Table of distance to the site's neighbours and density of states near the Fermi level for point defects in crystals that contain titanium

This table summarises the distance to the site's neighbours and density of states near the Fermi level of 12 point defects in crystals that contain titanium. Each value comes from an r2SCAN calculation run in the unnamed code.

```
crystal       crystal structure                      defect  mean distance to neighbours (Å)  DOS within 0.4 eV of the Fermi level (states/eV per atom)
Ti3Ta3Cu2Ru4              P-3m1                    8.33% Sc                           2.9038                                                       0.50
Ti3Se4                   P6_3/m   I-doped, cell of 28 atoms                           2.8394                                                       0.62
TiSi                       Cmmm  Ta-doped, cell of 32 atoms                           2.7678                                                       0.54
Zr2HfTiSi4                   Pm  Sc-doped, cell of 32 atoms                           2.7226                                                       0.33
Ti2AlN                 P6_3/mmc  Pb-doped, cell of 32 atoms                           2.6906                                                       0.42
TiAlCu2                 Heusler  Si-doped, cell of 32 atoms                           2.5546                                                       0.43
TiTaNb2N4                  P3m1  Bi-doped, cell of 32 atoms                           2.3937                                                       0.31
TiMo7N8                    P3m1   P-doped, cell of 32 atoms                           2.3568                                                       0.41
TiTa2CN2                     Pm                       25% B                           2.2480                                                       0.38
TiTa3C4                   Pm-3m   B-doped, cell of 32 atoms                           2.2225                                                       0.29
Zr2Ti3N5                   R-3m  Ta-doped, cell of 40 atoms                           2.2048                                                       0.38
HfTi4N5                    R-3m                       20% C                           2.1414                                                       0.37
```

The largest distance to the site's neighbours in the table belongs to Ti3Ta3Cu2Ru4 with 8.33% Sc, at 2.9038 Å, and the smallest to HfTi4N5 with 20% C, at 2.1414 Å. Crystals with a higher density of states near the Fermi level generally have a larger distance to the site's neighbours as well, although the trend is not without exceptions. Compare P-doped TiMo7N8 with Sc-doped Zr2HfTiSi4: the former has the higher density of states near the Fermi level, at 0.41 states/eV per atom against 0.33 states/eV per atom, but its distance to the site's neighbours of 2.3568 Å is smaller than the 2.7226 Å of Sc-doped Zr2HfTiSi4. The mean distance to the site's neighbours is 2.3392 Å among the 6 crystals that contain nitrogen and 2.6684 Å among the rest.